## Volume per atom, band gap and formation energy of crystals that contain strontium

The table lists volume per atom, band gap and formation energy for 13 crystals that contain strontium. All values were calculated at the PBE level with the unnamed code.

| crystal | structure | volume per atom (Å³) | band gap (eV) | formation energy (eV/atom) |
|---|---|---|---|---|
| SrCaCd4Sb4 | C2/m | 30.47 | 0.000 | -0.489 |
| Sr6GaBiO2 | P4/mmm | 27.61 | 0.000 | -1.409 |
| SrZnGaPt | R3m | 23.20 | 0.000 | -0.628 |
| Sr3MgSi8 | R32 | 22.57 | 0.000 | -0.229 |
| BaSrHf2O6 | Pmm2 | 14.59 | 3.697 | -3.309 |
| SrCaZr2O6 | P4/mmm | 14.34 | 3.318 | -3.178 |
| SrZr2PbO6 | I-42m | 14.30 | 3.372 | -2.868 |
| BaSrHfNbO6 | F-43m | 14.14 | 0.000 | -3.037 |
| Sr2ZrRuO6 | P4/mmm | 13.52 | 0.000 | -2.485 |
| Sr2NiTeO6 | P4/mcc | 12.94 | 0.000 | -1.716 |
| SrNb3C6 | R3m | 12.78 | 0.000 | 0.086 |
| SrTaNb2C6 | Cm | 12.71 | 0.000 | 0.095 |
| SrCaNbFeO6 | F-43m | 12.63 | 0.000 | -2.467 |

The largest volume per atom in the table is that of SrCaCd4Sb4 (30.47 Å³), the smallest that of SrCaNbFeO6 (12.63 Å³). No clear dependence of band gap on volume per atom is apparent in these data. Mean volume per atom: 13.07 Å³ for the 4 crystals that contain niobium, 19.28 Å³ for the rest.